The following table gathers calculated electron affinity, band gap and ionisation energy for 8 sheets that contain bismuth. The calculations were performed in GPAW at the MS2 level. Structural relaxation had been carried out in advance with PBE.

```
crystal    electron affinity (eV)  band gap (eV)  ionisation energy (eV)
YBiI6                         3.6           3.21                   6.802
LuBiI6                        3.6           3.19                   6.748
GeBiSbS4                      4.9           1.12                   6.006
Bi2Se3                        5.1           1.01                   6.138
GeBiSbSe4                     4.8           0.91                   5.667
BiSb5Te9                      4.5           0.72                   5.170
MnBiSbTe4                     4.1           0.60                   4.689
NiBiSbTe4                     4.1           0.39                   4.485
```

The ionisation energy and the band gap broadly rise together: where the one is higher, the other is usually larger as well. Compare Bi2Se3 with GeBiSbS4: the ionisation energy is higher for Bi2Se3 (6.138 eV, against 6.006 eV), whereas the band gap is smaller (1.01 eV, against 1.12 eV). A mean band gap of 0.75 eV is found for the 5 crystals that contain antimony, and one of 2.47 eV for the remaining crystals. The extremes of band gap are found in YBiI6 (3.21 eV) and NiBiSbTe4 (0.39 eV).